**Computed electron affinity, band gap and ionisation energy of films with (11-20) faces**

This table collects calculated electron affinity, band gap and ionisation energy for 9 films with (11-20) faces. The method throughout is revPBE+D3(BJ), and the program is VASP 6.6.1. The crystal structures were relaxed beforehand with PBE, a different method from the one used for the values here.

| crystal | crystal structure | film | electron affinity (eV) | band gap (eV) | ionisation energy (eV) |
|---|---|---|---|---|---|
| CaAl2Ge2(11-20) | P-3m1 | 8.4 Å | 3.4 | 0.4 | 3.761 |
| GaIn2SbAs2(11-20) | P3m1 | 6.6 Å | 4.3 | 0.4 | 4.720 |
| AlBAs2(11-20) | R3m | 9.3 Å | 4.4 | 0.5 | 4.845 |
| AlGaInAs3(11-20) | P3m1 | 6.3 Å | 4.5 | 0.5 | 5.026 |
| AlInAs2(11-20) | R3m | 6.3 Å | 4.6 | 0.5 | 5.071 |
| Ge3Sn(11-20) | R3m | 6.4 Å, H-capped | 3.6 | 1.0 | 4.596 |
| Zn2SeS(11-20) | R3m | 5.9 Å | 3.5 | 2.2 | 5.766 |
| Cd2SeS(11-20) | P3m1 | 4.3 Å | 3.6 | 2.3 | 5.926 |
| MgZnSeS(11-20) | P3m1 | 12.1 Å | 3.5 | 2.5 | 5.956 |

As a rule, crystals with a higher ionisation energy also have a larger band gap, though the tendency is not strict. AlBAs2(11-20) and Ge3Sn(11-20) show an exception. The ionisation energy is higher for AlBAs2(11-20) (4.845 eV, against 4.596 eV for Ge3Sn(11-20)), yet the band gap of AlBAs2(11-20) is smaller: 0.5 eV against 1.0 eV. Among these crystals the ionisation energy is highest for MgZnSeS(11-20) and lowest for CaAl2Ge2(11-20), with values of 5.956 eV and 3.761 eV. A mean ionisation energy of 5.883 eV is found for the 3 crystals that contain selenium, against 4.670 eV for all other crystals in the table.